### Maximum atomic spin moment, change in volume per atom and distance to the site's neighbours of point defects in crystals that contain phosphorus from calculation

The table below gives the maximum atomic spin moment, change in volume per atom and distance to the site's neighbours for 7 point defects in crystals that contain phosphorus. All values were obtained from PBEsol calculations carried out in Quantum ESPRESSO 7.5.

| crystal | crystal structure | defect | max. spin moment of an atom (μB) | change in volume (%) | mean distance to neighbours (Å) |
|---|---|---|---|---|---|
| ScAlP2 | P3m1 | 5.56% Si | 0.211 | 0.285 | 2.57 |
| MnNiP | P-62m | 11.1% Se | 2.221 | 1.755 | 2.35 |
| MnCoP | Pnma | 25% S | 2.542 | -0.191 | 2.33 |
| Ga3InP4 | P-43m | Co-doped, cell of 32 atoms | 1.232 | -1.711 | 2.20 |
| Fe3PO7 | R3m | 14.3% F | 3.551 | -4.393 | 2.09 |
| V2PC | P6_3/mmc | 6.25% Cr | 0.414 | -0.377 | 2.01 |
| Sc3PO7 | R3m | 14.3% F | 0.149 | 5.049 | 1.71 |

Values of the distance to the site's neighbours span the interval between 1.71 Å, found for Sc3PO7 with 14.3% F, and 2.57 Å, found for ScAlP2 with 5.56% Si. We find no evident connection between the maximum atomic spin moment and the distance to the site's neighbours for this set of crystals.